**Computed values for crystals that contain oxygen: effective electron mass and band gap**

Calculations with revPBE in FLEUR give the effective electron mass and band gap of the 6 crystals that contain oxygen listed in the table below. The geometry of each crystal comes from an earlier relaxation with PBEsol, which is a different method from the one used here. Unlike the other columns, the mean atomic mass is not calculated but follows from the formula alone.

| crystal | structure | electron mass (mₑ) | band gap (eV) | mean atomic mass (u) |
|---|---|---|---|---|
| Li2TaNbO6 | R-3 | 0.6 | 2.932 | 38 |
| Y2AlGaO6 | R-3 | 1.8 | 5.069 | 37 |
| CeHfO4 | P4/mmm | 3.5 | 1.981 | 64 |
| Rb4KNaAu2O2 | P4/mmm | 0.4 | 0.476 | 83 |
| Ca4P2O | I4/mmm | 0.3 | 1.282 | 34 |
| GeSnCO | R3m | 0.3 | 0.434 | 55 |

The largest band gap in the table belongs to Y2AlGaO6 (5.069 eV), the smallest to GeSnCO (0.434 eV). The effective electron mass tends to follow the band gap. Crystals whose band gap is larger mostly show a larger effective electron mass, though not in every case. The tendency does not hold for Li2TaNbO6 and CeHfO4. Here the crystal with the larger band gap, Li2TaNbO6 (2.932 eV against 1.981 eV), has the smaller effective electron mass: 0.6 mₑ against 3.5 mₑ. A word of caution is in order: the calculations do not establish that each of these crystals can be made, and some of them exist only on paper.